Minimum direct gap, lattice parameter a and maximum zone-centre phonon frequency without LO shift in crystals with the zinc-blende structure

Below are minimum direct gap, lattice parameter a and maximum zone-centre phonon frequency without LO shift for 10 crystals with the zinc-blende structure. All values come from PBE calculations run in ABINIT.

```
crystal	minimum direct gap (eV)	a (Å)	max. phonon at Γ, no LO shift (cm⁻¹)
AgCl	1.30	6.06	122.59
CdTe	0.58	6.62	131.66
NaBr	4.14	6.64	152.60
MgTe	2.33	6.51	222.25
TiGe	0.25	5.85	243.21
GaAs	0.15	5.75	250.45
InP	0.42	5.96	284.52
AlAs	1.75	5.73	346.67
BAs	3.27	4.81	677.58
SiC	4.54	4.38	776.85
```

NaBr and SiC mark the two ends of the range in lattice parameter a, with 6.64 Å and 4.38 Å. In general, the maximum zone-centre phonon frequency without LO shift decreases as the lattice parameter a increases, though not in every case. Compare NaBr and AgCl. With 6.64 Å, the lattice parameter a of NaBr is larger than the 6.06 Å of AgCl, yet its maximum zone-centre phonon frequency without LO shift, 152.60 cm⁻¹, is higher than 122.59 cm⁻¹. The values BAs 4.81 Å, AlAs 5.73 Å, GaAs 5.75 Å show the lattice parameter a rising at each step down the group.